**Density and formation energy of crystals of space group C2/m that contain oxygen**

The table lists the density and formation energy of 14 crystals of space group C2/m that contain oxygen, calculated with SevenNet-l3i5+D3(BJ) in SevenNet.

| crystal | density (g/cm³) | formation energy (eV/atom) |
|---|---|---|
| ZrTiO4 | 4.2 | −3.1596 |
| Al2O3 | 3.6 | −3.0812 |
| Al4GeO8 | 3.9 | −2.7699 |
| ZrSi3O8 | 4.6 | −2.7414 |
| HfZnO3 | 7.8 | −2.6780 |
| AlGaO3 | 4.7 | −2.4805 |
| In2Si2O7 | 4.9 | −2.3141 |
| HfGe3O8 | 7.0 | −2.1293 |
| CdSiO3 | 5.2 | −2.0551 |
| SiGe3O8 | 5.7 | −1.9573 |
| SiSn3O8 | 6.4 | −1.9264 |
| Ga4GeO8 | 5.5 | −1.8722 |
| Ge3SnO8 | 6.3 | −1.6920 |
| In4GeO8 | 6.2 | −1.5570 |

Of the crystals listed, In4GeO8 has the highest formation energy, at −1.5570 eV/atom, and ZrTiO4 the lowest, at −3.1596 eV/atom. In most cases, a crystal with a higher formation energy also has a higher density. Ga4GeO8 has a higher formation energy than HfZnO3 (−1.8722 eV/atom against −2.6780 eV/atom). Its density, at 5.5 g/cm³, is nevertheless lower than the 7.8 g/cm³ of HfZnO3.